Formation energy, density and volume per atom in crystals that contain oxygen

Calculations with SevenNet-0+D3(BJ) in SevenNet 0.13.0 provide the formation energy, density and volume per atom of the 16 crystals that contain oxygen compiled below. Unlike the other quantities, the mean atomic mass is obtained from the formula rather than from the calculations.

| crystal | structure | mean atomic mass (u) | formation energy (eV/atom) | density (g/cm³) | volume per atom (Å³) |
|---|---|---|---|---|---|
| TiSi3O8 | R-3m | 21.7 | -2.8407 | 1.91 | 18.9 |
| Y4P2O3 | P-6m2 | 51.7 | -2.4589 | 4.65 | 18.5 |
| MgPbO2 | P4mm | 65.9 | -1.6953 | 6.45 | 17.0 |
| RbCdCO3F | P-6m2 | 39.6 | -1.8014 | 4.43 | 14.8 |
| Ta2O5 | Cmmm | 63.1 | -2.8703 | 7.48 | 14.0 |
| Sr4Zr3TiO12 | Im-3m | 43.2 | -3.2819 | 5.15 | 13.9 |
| KLaHf2O6 | P4/mmm | 63.1 | -3.4158 | 7.58 | 13.8 |
| In2O3 | R-3c | 55.5 | -1.6786 | 7.06 | 13.1 |
| ZrSn2PbO8 | Cmm2 | 55.3 | -1.9507 | 7.04 | 13.0 |
| BaCaTi2O6 | P4mm | 36.9 | -3.2144 | 4.98 | 12.3 |
| MgSnO3 | R-3 | 38.2 | -2.2345 | 5.53 | 11.5 |
| LiNbO3 | R-3c | 29.6 | -2.5152 | 4.52 | 10.9 |
| GeSnO4 | I4_1/a | 42.6 | -1.6916 | 6.64 | 10.6 |
| LiTaO3 | R3c | 47.2 | -2.7954 | 7.40 | 10.6 |
| TiO2 | fluorite | 26.6 | -2.9472 | 4.81 | 9.2 |
| BeO | P4_2/mnm | 12.5 | -2.7876 | 2.94 | 7.1 |

- The formation energy ranges from -3.4158 eV/atom for KLaHf2O6 to -1.6786 eV/atom for In2O3.
- In this set, mean atomic mass and formation energy do not appear to be related in any clear way.
- The 4 crystals that contain titanium have a mean formation energy of -3.0711 eV/atom, the others one of -2.3246 eV/atom.